## Overview of the calculated ionisation energy, minimum direct gap and electron affinity of films that contain sulfur

The table collects the calculated ionisation energy, minimum direct gap and electron affinity of 7 films that contain sulfur, obtained with rev-vdW-DF2 as implemented in VASP. The crystal structures had previously been relaxed with PBE.

| crystal | crystal structure | film | ionisation energy (eV) | minimum direct gap (eV) | electron affinity (eV) |
|---|---|---|---|---|---|
| Si5S2O8(001) | – | 9 Å, S at the surface | 7.2 | 2.752 | 4.45 |
| Zn2SeS(11-20) | R3m | 7.9 Å | 6.1 | 1.994 | 4.07 |
| Cd3SeS2(11-20) | P3m1 | 4.3 Å | 6.1 | 1.905 | 4.16 |
| CdPbSeS(11-20) | R3m | 10.6 Å | 5.4 | 1.802 | 3.84 |
| SnS(110) | Pnma | 5.7 Å | 5.5 | 1.119 | 4.52 |
| In2CS(11-20) | R3m | 7.7 Å | 5.1 | 0.624 | 4.64 |
| YPbPS(110) | P4/mmm | 5.8 Å | 3.4 | 0.555 | 3.08 |

The minimum direct gap is largest for Si5S2O8(001) (2.752 eV) and smallest for YPbPS(110) (0.555 eV). In most cases, the minimum direct gap is larger where the ionisation energy is higher. An exception to this tendency is provided by SnS(110) and CdPbSeS(11-20): SnS(110) has the higher ionisation energy of the two (5.5 eV against 5.4 eV), yet its minimum direct gap (1.119 eV) is smaller than that of CdPbSeS(11-20) (1.802 eV).